This section reports calculated minimum direct gap, surface energy, electron affinity and mean nearest-neighbour distance for 9 films that contain lanthanum. All values were obtained with PBEsol as implemented in Quantum ESPRESSO.

\begin{tabular}{lrrrrrr}
\hline
crystal & crystal structure & film & minimum direct gap (eV) & surface energy (J/m²) & electron affinity (eV) & mean nearest-neighbour distance (Å) \\
\hline
LaOF(11-20) & R-3m & 8.0 Å & 3.73 & 0.9 & 1.12 & 2.35 \\
LaBO3(010) & Pnma & 10.2 Å & 3.71 & 1.3 & 2.65 & 1.57 \\
La2AlGaO6(100) & I4/m & 5.4 Å & 3.43 & 1.1 & 2.49 & 1.95 \\
LaYO3(11-20) & P-3m1 & 7.6 Å & 2.83 & 1.2 & 1.38 & 2.21 \\
La2Si3N4O3(100) & P-42\_1m & 3.9 Å & 2.69 & 1.6 & 1.89 & 1.80 \\
Ba2LaNbO6(010) & C2/m & 12.1 Å & 2.63 & 1.0 & 2.39 & 2.15 \\
La3YO6(11-20) & P3m1 & 5.8 Å & 2.62 & 1.2 & 1.30 & 2.22 \\
Ba2LaTaO6(010) & C2/m & 9.1 Å & 2.15 & 1.2 & 2.92 & 2.14 \\
LaSeF(11-20) & P6\_3/mmc & 4.2 Å & 1.85 & 0.6 & 4.04 & 2.52 \\
\hline
\end{tabular}

No crystal in the table exceeds the mean nearest-neighbour distance of LaSeF(11-20), which is 2.52 Å, and none falls below that of LaBO3(010), which is 1.57 Å. In general, the mean nearest-neighbour distance is smaller where the surface energy is higher, with some exceptions. Not every pair follows the trend, however. LaYO3(11-20) has a higher surface energy than La2AlGaO6(100), with 1.2 J/m² compared with 1.1 J/m², but its mean nearest-neighbour distance of 2.21 Å is larger than the 1.95 Å of La2AlGaO6(100). Another exception is found for La3YO6(11-20) and Ba2LaNbO6(010). Although La3YO6(11-20) has the higher surface energy, at 1.2 J/m² against 1.0 J/m², its mean nearest-neighbour distance of 2.22 Å is larger than the 2.15 Å obtained for Ba2LaNbO6(010).